Volume per atom and density of states near the Fermi level of crystals of space group P4mm that contain tungsten

Using PBE in SIESTA 5.4.2, volume per atom and density of states near the Fermi level were calculated for 9 crystals of space group P4mm that contain tungsten, and the table gives the results. PBE usually gives volumes slightly larger than measured, and so densities slightly too low. These calculations say nothing about whether each crystal can be made, and a few exist only on paper.

| crystal | volume per atom (Å³) | DOS within 0.2 eV of the Fermi level (states/eV per atom) |
|---|---|---|
| TiTaW2 | 16.736 | 1.188 |
| TiPtRuW | 15.667 | 0.838 |
| Zr2TaWN2 | 14.925 | 0.870 |
| TiCuRuW | 14.657 | 0.476 |
| Hf2TaWN2 | 14.546 | 0.863 |
| FeNiPtW | 13.686 | 0.815 |
| Ti2TaWN2 | 12.483 | 0.852 |
| TaWMo2N2 | 12.353 | 0.360 |
| NbCr2WN2 | 11.063 | 0.383 |

As a rule, a higher density of states near the Fermi level goes with a larger volume per atom in this table. Compare Ti2TaWN2 with TiCuRuW: Ti2TaWN2 has the higher density of states near the Fermi level, 0.852 states/eV per atom against 0.476 states/eV per atom, and still its volume per atom (12.483 Å³) is smaller than that of TiCuRuW (14.657 Å³). With a density of states near the Fermi level of 0.838 states/eV per atom and 0.852 states/eV per atom, TiPtRuW and Ti2TaWN2 are close, but their volume per atom differs clearly, 15.667 Å³ against 12.483 Å³.